Calculations with r2SCAN in the unnamed plane-wave code give the basal-plane Drude plasma energy and mean nearest-neighbour distance of the 6 crystals of space group P6_3/mmc collected in the table.

| crystal | basal-plane Drude plasma energy (eV) | mean nearest-neighbour distance (Å) |
|---|---|---|
| Ag | 9.105 | 2.8891 |
| Pt | 7.944 | 2.7608 |
| SrPtAs | 5.780 | 2.7542 |
| La | 3.821 | 3.7239 |
| Hf2S | 2.966 | 2.6266 |
| Ti2S | 1.929 | 2.4672 |

No crystal in the table exceeds La in mean nearest-neighbour distance, which reaches 3.7239 Å there, and none falls below Ti2S, at 2.4672 Å. As a rule, though not always, the crystals whose mean nearest-neighbour distance is larger are also those whose basal-plane Drude plasma energy is higher. The tendency has exceptions. One is La, which has a larger mean nearest-neighbour distance than Pt (3.7239 Å against 2.7608 Å) but a basal-plane Drude plasma energy of 3.821 eV, lower than the 7.944 eV of Pt.